We calculate the formation energy and band gap of 13 crystals of space group Cmm2 that contain selenium with PBEsol, using Quantum ESPRESSO 7.5, and collect the results in the table below. You do not need a calculation for the mean atomic mass, since the formula already gives it.

<table>
<tr><th>crystal</th><th>formation energy (eV/atom)</th><th>band gap (eV)</th><th>mean atomic mass (u)</th></tr>
<tr><td>TiNbV2Se8</td><td>-0.694</td><td>0.00</td><td>73</td></tr>
<tr><td>In8Te3SeS4</td><td>-0.351</td><td>0.00</td><td>94</td></tr>
<tr><td>Hg8Te3SeS4</td><td>0.133</td><td>0.00</td><td>137</td></tr>
<tr><td>Tl8Te3SeS4</td><td>-0.183</td><td>0.00</td><td>139</td></tr>
<tr><td>Cu8Te3SeS4</td><td>0.128</td><td>0.00</td><td>69</td></tr>
<tr><td>Ti2TaVSe8</td><td>-0.804</td><td>0.00</td><td>80</td></tr>
<tr><td>ZnCd3Se2S2</td><td>-0.615</td><td>0.79</td><td>78</td></tr>
<tr><td>VCu3Se2S2</td><td>-0.552</td><td>0.87</td><td>58</td></tr>
<tr><td>MgCd3Se2S2</td><td>-0.766</td><td>1.15</td><td>73</td></tr>
<tr><td>Zn3CdSe2S2</td><td>-0.684</td><td>1.21</td><td>66</td></tr>
<tr><td>TaCu3Se2S2</td><td>-0.558</td><td>1.64</td><td>74</td></tr>
<tr><td>Mg2ZnCdSe2S2</td><td>-0.974</td><td>1.81</td><td>56</td></tr>
<tr><td>Mg3CdSe2S2</td><td>-1.128</td><td>2.09</td><td>51</td></tr>
</table>

As the band gap rises, the mean atomic mass tends to fall. ZnCd3Se2S2 and Cu8Te3SeS4 go against the tendency. The band gap of ZnCd3Se2S2 is larger (0.79 eV, compared with 0.00 eV), and still its mean atomic mass is higher: 78 u compared with 69 u. The 3 crystals that contain magnesium have a mean band gap of 1.68 eV. The others average 0.45 eV.